We start with 10 films that contain aluminium. Their surface energy, electron affinity and ionisation energy were calculated with LDA in GPAW, and the table shows the results.

```
crystal	crystal structure	film	surface energy (J/m²)	electron affinity (eV)	ionisation energy (eV)
Al2GaP3(010)	Imm2	5.8 Å	1.17	5.2	5.7
InAlSb2(11-20)	R3m	6.7 Å	0.62	4.9	5.0
AlIn2Sb3(11-20)	P3m1	6.7 Å	0.58	4.9	4.9
AlGa4As5(010)	Cm	6.0 Å	0.86	5.1	5.3
InAlN2(110)	I-42d	9.9 Å	2.11	4.5	5.6
AlGaInAs3(11-20)	P3m1	8.1 Å	0.73	4.3	5.3
AlAs(110)	zinc blende	8.0 Å	0.89	4.5	5.6
AlGaSbAs(11-20)	P3m1	8.3 Å	0.64	4.2	5.2
AlInO3(11-20)	R3c	7.7 Å	1.61	5.0	6.9
Al3AsP2(100)	Imm2	5.8 Å	1.08	5.4	5.7
```

The ionisation energy is highest for AlInO3(11-20) (6.9 eV) and lowest for AlIn2Sb3(11-20) (4.9 eV). As a rule, though not without exceptions, the crystals whose surface energy is higher also have a higher ionisation energy. Look at InAlN2(110) and Al2GaP3(010) to see that the rule is not strict: InAlN2(110) has a higher surface energy (2.11 J/m² against 1.17 J/m²), but a lower ionisation energy (5.6 eV against 5.7 eV). If we separate out the 3 crystals that contain antimony, their ionisation energy averages 5.0 eV, against 5.7 eV for the others.